The table holds 10 point defects in crystals that contain zirconium with their distance to the site's neighbours, density of states near the Fermi level and change in volume per atom, all calculated with PBEsol using VASP 6.6.1.

```
crystal,crystal structure,defect,mean distance to neighbours (Å),DOS within 0.4 eV of the Fermi level (states/eV per atom),change in volume (%)
Zr3HfN4,Pm-3m,"Ti-doped, cell of 32 atoms",2.26,0.312,-0.8
Mg3Zr2Ti2Cd,I4mm,10% Ta,3.02,0.728,-0.8
ZrMoCS,P-6m2,12.5% P,2.49,0.463,-0.2
ZrMn4Al8,I4/mmm,12.5% Ga,2.83,0.685,-0.2
Zr5Sb4,P6_3/mcm,5% Hf,2.97,0.588,-0.1
Zr10Sn7,P-31m,"In-doped, cell of 34 atoms",2.82,0.701,-0.1
ZrHfSi2,Amm2,"Ge-doped, cell of 24 atoms",2.71,0.319,0.5
Zr3Ti2Si3,P6_3/mcm,12.5% Hf,2.74,0.574,1.0
Zr4HfN5,R-3m,20% B,2.33,0.344,4.0
ZrHf2Ti4N7,I4mm,14.3% Cl,2.76,0.420,12.5
```

The distance to the site's neighbours runs from 2.26 Å for Ti-doped Zr3HfN4 up to 3.02 Å for Mg3Zr2Ti2Cd with 10% Ta. Crystals with a larger distance to the site's neighbours mostly have a higher density of states near the Fermi level as well, though not in every case.

Compare Zr5Sb4 with 5% Hf and In-doped Zr10Sn7. The distance to the site's neighbours of Zr5Sb4 with 5% Hf is larger (2.97 Å against 2.82 Å), and still its density of states near the Fermi level is lower (0.588 states/eV per atom against 0.701 states/eV per atom). For Ge-doped ZrHfSi2 and Zr3Ti2Si3 with 12.5% Hf the distance to the site's neighbours is almost the same (2.71 Å, 2.74 Å). The density of states near the Fermi level is not: 0.319 states/eV per atom for Ge-doped ZrHfSi2, 0.574 states/eV per atom for Zr3Ti2Si3 with 12.5% Hf. The 3 crystals that contain nitrogen have a mean distance to the site's neighbours of 2.45 Å, the others one of 2.80 Å.